### A table of Debye temperature, Poisson's ratio and maximum zone-centre phonon frequency without LO shift for crystals of space group Pmm2

Each row is one of 9 crystals of space group Pmm2, with its Debye temperature, Poisson's ratio and maximum zone-centre phonon frequency without LO shift as calculated with SevenNet-l3i5 in SevenNet.

```
crystal      elastic Debye temperature (K)  Poisson's ratio  max. phonon at Γ, no LO shift (cm⁻¹)
CdAg2Pb                                 88            0.452                                   119
LuYZrTa                                182            0.374                                   141
MnCoNi6                                445            0.312                                   302
MnFe2Ni5Pd4                            392            0.333                                   308
AlIn5Sb2As4                            206            0.320                                   330
TiMoN2                                 595            0.322                                   571
TaAlPb2O6                              450            0.265                                   703
SrZr2PbO6                              385            0.310                                   705
CaTi2PbO6                              353            0.275                                   754
```

Nothing in the table has a maximum zone-centre phonon frequency without LO shift above that of CaTi2PbO6, 754 cm⁻¹, or below that of CdAg2Pb, 119 cm⁻¹. There's a trend here: go to a higher Poisson's ratio and the maximum zone-centre phonon frequency without LO shift tends to be lower. Take TiMoN2 and MnCoNi6, though. The Poisson's ratio of TiMoN2 is higher, 0.322 to 0.312, but its maximum zone-centre phonon frequency without LO shift, at 571 cm⁻¹, is higher than the 302 cm⁻¹ of MnCoNi6.